Data on Debye temperature and lattice parameter a for crystals of space group Pm-3m that contain nitrogen

The table lists Debye temperature and lattice parameter a for 8 crystals of space group Pm-3m that contain nitrogen, calculated with PET-MAD-S 1.6 in UPET.

| crystal | elastic Debye temperature (K) | a (Å) |
|---|---|---|
| Ti4C3N | 921 | 4.32 |
| ThY3N4 | 497 | 4.98 |
| Hf4C3N | 527 | 4.61 |
| Sc3HfN4 | 755 | 4.49 |
| Sr3BiN | 273 | 5.22 |
| Ti4BN3 | 897 | 4.30 |
| ScIn3N4 | 554 | 4.61 |
| Zr4C3N | 689 | 4.69 |

A higher Debye temperature mostly goes with a smaller lattice parameter a in this set. An exception is Zr4C3N: its Debye temperature is higher than that of Hf4C3N (689 K against 527 K), but its lattice parameter a is larger (4.69 Å against 4.61 Å). Sr3BiN has the lowest Debye temperature in the table, at 273 K. The highest Debye temperature, 921 K, is found for Ti4C3N.